Computed formation energy, maximum zone-centre phonon frequency without LO shift, shear modulus and mean nearest-neighbour distance for crystals of space group P2/m

This table gathers formation energy, maximum zone-centre phonon frequency without LO shift, shear modulus and mean nearest-neighbour distance for 11 crystals of space group P2/m. All of them came from PET-OMat-S calculations run in UPET 0.3.1.

\begin{tabular}{lrrrr}
\hline
crystal & formation energy (eV/atom) & max. phonon at Γ, no LO shift (cm⁻¹) & shear modulus (GPa) & mean nearest-neighbour distance (Å) \\
\hline
CrMoSe2C2 & 0.6031 & 709 & 69.4 & 2.1162 \\
MnFe7 & 0.0229 & 314 & 82.8 & 2.4342 \\
MnFe2Co & 0.0491 & 306 & 79.7 & 2.4404 \\
TiTaRu2Si4 & -0.4918 & 420 & 89.9 & 2.4941 \\
Ti3Al6Ni2W & -0.3899 & 375 & 58.3 & 2.5664 \\
Ti4Si3Ge & -0.5176 & 373 & 54.1 & 2.6183 \\
AgAu3Sn4 & -0.1613 & 177 & 18.9 & 2.8447 \\
CdAuPdPt & -0.1992 & 183 & 38.6 & 2.8586 \\
BaSrCd4Sb4 & -0.5155 & 128 & 15.3 & 3.0367 \\
BaCaMg4Bi4 & -0.5366 & 236 & 19.6 & 3.0549 \\
Pb6Te2SeS3 & -0.4727 & 177 & 23.2 & 3.0759 \\
\hline
\end{tabular}

At one end of the range was CrMoSe2C2, with a formation energy of 0.6031 eV/atom. At the other was BaCaMg4Bi4, with −0.5366 eV/atom. Where the mean nearest-neighbour distance was larger, the formation energy was usually lower. A counterexample came from AgAu3Sn4 and TiTaRu2Si4: with 2.8447 Å the mean nearest-neighbour distance of AgAu3Sn4 was larger than the 2.4941 Å of TiTaRu2Si4, but its formation energy of −0.1613 eV/atom was higher than −0.4918 eV/atom. A similar departure appeared when Pb6Te2SeS3 was set beside Ti4Si3Ge. Although the mean nearest-neighbour distance of Pb6Te2SeS3 was larger, at 3.0759 Å to 2.6183 Å, its formation energy was higher, at −0.4727 eV/atom against −0.5176 eV/atom. The 3 crystals that contain titanium had a mean formation energy of −0.4664 eV/atom, the rest one of −0.1513 eV/atom.